Below are 6 crystals of two elements with their maximum atomic spin moment and mean nearest-neighbour distance, all computed with OFR2 using VASP 6.6.1.

```
crystal,max. spin moment of an atom (μB),mean nearest-neighbour distance (Å)
MnNi3 (Cu3Au type),3.3,2.4882
Fe3Pt (Cu3Au type),2.8,2.6125
FeNi (P4/mmm),2.6,2.4749
VAu3 (Cu3Au type),2.6,2.8700
FeSn (P6/mmm),2.1,2.6370
V3Cu (Pm-3n),0.3,2.4015
```

Of all entries, VAu3 reaches the largest mean nearest-neighbour distance, 2.8700 Å, while V3Cu has the smallest mean nearest-neighbour distance, 2.4015 Å. Here the maximum atomic spin moment gives no clear indication of the mean nearest-neighbour distance.